For 15 point defects in crystals that contain tellurium, the table reports the change in volume per atom and distance to the site's neighbours, computed at the PBEsol level in VASP 6.6.1.

| crystal | crystal structure | defect | change in volume (%) | mean distance to neighbours (Å) |
|---|---|---|---|---|
| LiTeH | Pmc2_1 | 25% P | −16.943 | 1.44 |
| Cd3TeSe2 | P3m1 | As-doped, cell of 24 atoms | −2.065 | 2.58 |
| Mg2TeSe | Pmn2_1 | As-doped, cell of 32 atoms | −1.415 | 2.59 |
| HgCdTe2 | P3m1 | Li-doped, cell of 36 atoms | −1.410 | 2.71 |
| PtBiTe | P2_13 | Se-doped, cell of 24 atoms | −1.098 | 2.71 |
| Mg4TeS3 | P3m1 | Sb-doped, cell of 32 atoms | −0.328 | 2.73 |
| Cd4TeSeS2 | Pmm2 | Sb-doped, cell of 32 atoms | 1.069 | 2.74 |
| BiSbTe3 | C2/m | 16.7% P | −6.228 | 2.79 |
| Mg3Ag2Te4 | P-43m | Bi-doped, cell of 36 atoms | 0.142 | 2.86 |
| MgCdHgTe3 | P3m1 | In-doped, cell of 36 atoms | 0.984 | 2.88 |
| CdTe | zinc blende | In-doped, cell of 32 atoms | 1.284 | 2.92 |
| SnTe | rock salt | Cu-doped, cell of 32 atoms | −0.572 | 2.95 |
| Pb3TeSe2 | P-3m1 | 8.33% Ga, −1.5% biaxial strain in the (0001) plane | −1.407 | 2.99 |
| Ag2Te | P2_1/c | 12.5% Pb | 6.780 | 3.19 |
| RbMo3Te3 | P6_3/m | Cs-doped, cell of 28 atoms | 1.504 | 3.76 |

The change in volume per atom and the distance to the site's neighbours broadly increase together: where the change in volume per atom is larger, the distance to the site's neighbours is usually larger. Sb-doped Cd4TeSeS2 and Pb3TeSe2 with 8.33% Ga run against the tendency: with a change in volume per atom of 1.069 % against −1.407 %, Sb-doped Cd4TeSeS2 has the larger change in volume per atom, whereas its distance to the site's neighbours, 2.74 Å against 2.99 Å, is smaller. Of the crystals listed, Ag2Te with 12.5% Pb has the largest change in volume per atom (6.780 %) and LiTeH with 25% P the smallest (−16.943 %).